### Band gap and maximum lasting d-shell moment computed for a set of crystals of space group R-3

Below are the band gap and maximum lasting d-shell moment of 9 crystals of space group R-3. They were calculated with w2dynamics, using PBEsol+DMFT. The crystal structures had been relaxed with PBEsol before these calculations. DMFT describes the paramagnet at 600 K. Unlike the other columns, the mean atomic mass was obtained from the formula alone.

<table>
<tr><th>crystal</th><th>mean atomic mass (u)</th><th>band gap (eV)</th><th>max. lasting moment of a d shell (μB)</th></tr>
<tr><td>Ti3FeS6</td><td>39.18</td><td>0.00</td><td>0.45</td></tr>
<tr><td>Ti3MnS6</td><td>39.09</td><td>0.00</td><td>3.34</td></tr>
<tr><td>PdSnBr6</td><td>88.07</td><td>0.00</td><td>0.32</td></tr>
<tr><td>PdSnCl6</td><td>54.73</td><td>0.34</td><td>1.17</td></tr>
<tr><td>CaLa2MnO6</td><td>46.88</td><td>2.19</td><td>2.95</td></tr>
<tr><td>La2MnCoO6</td><td>48.77</td><td>2.31</td><td>2.97</td></tr>
<tr><td>PdSnF6</td><td>42.39</td><td>3.48</td><td>1.83</td></tr>
<tr><td>MnNiF6</td><td>28.45</td><td>3.73</td><td>2.96</td></tr>
<tr><td>TiZnO3</td><td>32.25</td><td>3.97</td><td>0.00</td></tr>
</table>

Ti3MnS6 had the largest maximum lasting d-shell moment in the table (3.34 μB), and TiZnO3 had the smallest maximum lasting d-shell moment (0.00 μB). In these results, mean atomic mass and maximum lasting d-shell moment did not appear to be related in any clear way. The mean maximum lasting d-shell moment was 3.06 μB for the 4 crystals that contain manganese, and 0.75 μB for the rest. For PdSnF6 1.83 μB, PdSnCl6 1.17 μB, PdSnBr6 0.32 μB, in which one element moved down its group, the maximum lasting d-shell moment went down at every step.